Volume per atom, density and transverse speed of sound for crystals of three elements

I ran SevenNet-l3i5 calculations in SevenNet for 10 crystals of three elements, and the table gives the resulting volume per atom, density and transverse speed of sound.

```
crystal           volume per atom (Å³)  density (g/cm³)  transverse speed of sound (km/s)
TaNbC (P3m1)                    14.190            11.15                               2.8
CoPd2Rh (C2/m)                  14.304            10.87                               2.5
NiPtAs4 (P2_1/c)                17.430             8.79                               2.2
CrCoTe2 (P-3m1)                 19.820             7.67                               2.0
RuGe3O8 (Immm)                  10.079             6.14                               4.3
Cd2TeSe (P-4m2)                 33.053             5.42                               1.5
W2MoO9 (Cmmm)                   15.631             5.38                               4.3
Zr2S3O (Pmc2_1)                 16.101             5.06                               3.2
MgSnN2 (P3m1)                   14.504             4.90                               3.3
Ti2GeO6 (C2)                    18.438             2.65                               2.5
```

The 4 crystals that contain oxygen have a mean transverse speed of sound of 3.6 km/s, against 2.4 km/s for the others. As a rule, though not without exceptions, a higher transverse speed of sound goes together with a smaller volume per atom in this table. An exception is W2MoO9: its transverse speed of sound (4.3 km/s) is higher than that of TaNbC (2.8 km/s), yet its volume per atom (15.631 Å³) is larger than that of TaNbC (14.190 Å³).